## Table: surface energy and mean nearest-neighbour distance for films with (11-20) faces

Below are calculated surface energy and mean nearest-neighbour distance for 16 films with (11-20) faces. The method throughout is PET-OMAD-S, and the code is UPET.

| crystal | crystal structure | film | surface energy (J/m²) | mean nearest-neighbour distance (Å) |
|---|---|---|---|---|
| B2CS(11-20) | R3m | 8.7 Å | 1.2 | 1.64 |
| InAlN2(11-20) | P3m1 | 4.9 Å | 1.6 | 1.90 |
| NaCoO2(11-20) | R-3m | 7.3 Å | 1.8 | 1.97 |
| AlInSbN(11-20) | R3m | 3.9 Å | 0.3 | 2.07 |
| NbN(11-20) | WC type | 4.4 Å | 2.9 | 2.08 |
| NbMo2CN2(11-20) | P3m1 | 8.8 Å | 2.7 | 2.09 |
| NiAs(11-20) | NiAs type | 7.2 Å | 1.1 | 2.33 |
| Ga3AlAs4(11-20) | R3m | 6.0 Å | 0.7 | 2.44 |
| GaTlAsP(11-20) | P3m1 | 10.2 Å | 0.4 | 2.45 |
| MgCu3(11-20) | R-3m | 4.1 Å | 1.3 | 2.47 |
| RuMo(11-20) | WC type | 4.1 Å | 2.8 | 2.52 |
| ZrTiGe2(11-20) | R-3m | 5.7 Å | 1.9 | 2.55 |
| CuPt(11-20) | R-3m | 6.8 Å | 2.1 | 2.55 |
| Al2Ga2InSb5(11-20) | R3m | 4.4 Å | 0.5 | 2.63 |
| TiAl4(11-20) | R-3m | 8.8 Å | 1.4 | 2.75 |
| GeTe(11-20) | R3m | 8.3 Å | 0.3 | 2.78 |

AlInSbN(11-20) and NbN(11-20) have nearly the same mean nearest-neighbour distance, 2.07 Å and 2.08 Å, but clearly different values of the surface energy, 0.3 J/m² and 2.9 J/m². Do not look for a trend between the mean nearest-neighbour distance and the surface energy here, because the table does not show one.